# Substitution energy and change in volume per atom computed for a set of scandium-doped crystals

Below are the substitution energy and change in volume per atom of 10 scandium-doped crystals. They were calculated with the unnamed code, using r2SCAN+D3(BJ).

```
crystal  crystal structure                      defect  substitution energy (eV)  change in volume (%)
TaSe2             P6_3/mmc  Sc-doped, cell of 24 atoms                     -1.25                   2.1
TiTe2            CdI2 type  Sc-doped, cell of 27 atoms                     -0.99                   1.3
ZrSO                P4/nmm  Sc-doped, cell of 24 atoms                      1.15                  -0.1
W3MoS8               P-6m2  Sc-doped, cell of 48 atoms                      0.51                   0.9
InSe              P6_3/mmc  Sc-doped, cell of 32 atoms                     -1.38                  -0.1
SnS2                P6_3mc  Sc-doped, cell of 24 atoms                     -2.51                  -2.5
ThBaBr6               Pmma  Sc-doped, cell of 32 atoms                      3.84                  -1.1
BaTiO3                P4mm  Sc-doped, cell of 40 atoms                      1.39                   1.4
InSb           zinc blende  Sc-doped, cell of 32 atoms                     -0.67                   0.2
Ti                  P6/mmm  Sc-doped, cell of 36 atoms                      0.27                   0.9
```

In these results, substitution energy and change in volume per atom did not appear to be related in any clear way. Averaged over the 3 crystals that contain titanium, the change in volume per atom was 1.2 %. For the remaining crystals the mean was -0.1 %.

The defects were neutral, and their energies were for atoms exchanged with the pure elements.